Here we consider 10 crystals that contain magnesium and report their band gap and mean nearest-neighbour distance, which were calculated at the TM level with VASP. The mean atomic mass is not a result of the calculations but follows directly from the chemical formula.

| crystal | structure | band gap (eV) | mean nearest-neighbour distance (Å) | mean atomic mass (u) |
|---|---|---|---|---|
| MgWO4 | P2/c | 3.325 | 1.8817 | 45 |
| La2MgGeO6 | R-3 | 4.373 | 2.0249 | 47 |
| MgS | zinc blende | 3.689 | 2.4397 | 28 |
| MgCuP | P4/nmm | 0.192 | 2.4773 | 40 |
| MgAgP | P4/nmm | 0.000 | 2.6090 | 54 |
| MgHgPb2As4 | I-4 | 0.000 | 2.6379 | 117 |
| MgTe | R3m | 2.828 | 2.7813 | 76 |
| Mg3HgTe4 | P-43m | 1.448 | 2.7848 | 98 |
| MgAgSb | half-Heusler | 0.000 | 2.7972 | 85 |
| MgTe | NiAs type | 0.995 | 2.9468 | 76 |

A higher mean atomic mass generally goes along with a larger mean nearest-neighbour distance in this set. Among the departures from this tendency is MgHgPb2As4. Its mean atomic mass of 117 u exceeds the 76 u of MgTe (NiAs type), whereas its mean nearest-neighbour distance (2.6379 Å) is smaller than the 2.9468 Å found for MgTe (NiAs type). Among these crystals, MgTe (NiAs type) has the largest mean nearest-neighbour distance, at 2.9468 Å, while MgWO4 has the smallest, at 1.8817 Å.